Calculated change in volume per atom, distance to the site's neighbours and density of states near the Fermi level for a set of point defects in crystals that contain lanthanum

We report change in volume per atom, distance to the site's neighbours and density of states near the Fermi level of 9 point defects in crystals that contain lanthanum, all computed with PBE using VASP.

\begin{tabular}{lrrrrr}
\hline
crystal & crystal structure & defect & change in volume (\%) & mean distance to neighbours (Å) & DOS within 0.4 eV of the Fermi level (states/eV per atom) \\
\hline
LaPd2Si2 & I4/mmm & 25\% Al, +1.5\% biaxial strain in the (001) plane & 1.3 & 2.5514 & 0.606 \\
LaZn2AlAs & P4/nmm & 25\% Cd & 4.1 & 2.6923 & 0.351 \\
LaRu3Si2 & P6/mmm & 8.33\% Ga & 0.3 & 2.5631 & 0.816 \\
LaNi2 & cubic Laves & Pt-doped, cell of 24 atoms & 1.5 & 2.6681 & 0.699 \\
LaPt2Si2 & P4/nmm & 12.5\% Pd & 0.0 & 2.5388 & 0.491 \\
LaAgPbSb & P4/nmm & Au-doped, cell of 32 atoms & -0.1 & 3.2440 & 0.575 \\
La2Pd3IrGe4 & P4mm & 12.5\% Zn & -0.1 & 2.5803 & 0.645 \\
LaIr2As2 & P4/nmm & Ga-doped, cell of 30 atoms & 0.3 & 2.5951 & 0.516 \\
LaIn3 & Cu3Au type & 8.33\% Sb & 0.3 & 3.4053 & 0.521 \\
\hline
\end{tabular}

Across the table, the distance to the site's neighbours gives little indication of the density of states near the Fermi level.